## Mean nearest-neighbour distance and Young's modulus of crystals that contain scandium

Let's start with the table. It has 9 crystals that contain scandium, and the mean nearest-neighbour distance and Young's modulus for each come from calculations with AM05 in SIESTA.

```
crystal,structure,mean nearest-neighbour distance (Å),Young's modulus (GPa)
Rb2ScInSe4,I-42m,2.821,28.09
ScSb,P6_3/mmc,2.873,31.29
ScAg,CsCl type,2.930,95.42
YScCu2,P4/mmm,2.870,107.57
ScN,P6_3/mmc,2.137,192.66
Ba2ScTaO6,P4/mmm,2.164,257.26
ScGaN2,R-3m,2.171,287.37
ScN,rock salt,2.237,393.87
ScAlN2,P4/mmm,2.149,424.86
```

For mean nearest-neighbour distance, the two ends are ScAg at 2.930 Å and ScN (P6_3/mmc) at 2.137 Å. Now compare Young's modulus with mean nearest-neighbour distance: crystals with a higher Young's modulus mostly have a smaller mean nearest-neighbour distance. Against the trend, ScN (rock salt) has a higher Young's modulus than ScN (P6_3/mmc), 393.87 GPa against 192.66 GPa, and a mean nearest-neighbour distance that is larger, 2.237 Å against 2.137 Å. There is another exception in ScAg and Rb2ScInSe4. Of the two, ScAg has the higher Young's modulus, 95.42 GPa against 28.09 GPa, yet its mean nearest-neighbour distance is larger than that of Rb2ScInSe4: 2.930 Å compared with 2.821 Å.